## Crystals of three elements and their band gap, formation energy and effective electron mass

Listed here are 10 crystals of three elements with their band gap, formation energy and effective electron mass, calculated with PBEsol in GPAW 26.7.0.

| crystal | band gap (eV) | formation energy (eV/atom) | electron mass (mₑ) |
|---|---|---|---|
| GeSn3O8 (Immm) | 0.97 | -1.735 | 0.19 |
| Al5Sb4P (Imm2) | 0.67 | -0.188 | 0.40 |
| YAl2N3 (Cmc2_1) | 2.21 | -1.482 | 0.59 |
| AgReO4 (I4_1/a) | 1.78 | -1.256 | 0.94 |
| KAgCl2 (P4/mmm) | 1.23 | -1.125 | 0.31 |
| Lu2ZnO4 (I4/mmm) | 0.44 | -2.595 | 0.33 |
| Mg4Ta2O9 (P-3c1) | 4.23 | -2.874 | 1.12 |
| Na4PbO3 (Cc) | 2.10 | -1.278 | 1.53 |
| NaTlS2 (R-3m) | 0.77 | -0.582 | 0.39 |
| Rb3SiH7 (P4/mbm) | 2.58 | -0.209 | 0.67 |

Crystals with a larger band gap mostly have a larger effective electron mass as well. For KAgCl2 and Al5Sb4P the order is not as expected. KAgCl2 has a larger band gap (1.23 eV against 0.67 eV) and a smaller effective electron mass (0.31 mₑ against 0.40 mₑ). A second deviation occurs for GeSn3O8 and Lu2ZnO4. Although the band gap of GeSn3O8 is larger (0.97 eV against 0.44 eV), its effective electron mass is smaller (0.19 mₑ against 0.33 mₑ).

Calculated with PBEsol, band gaps are usually smaller than in measurements.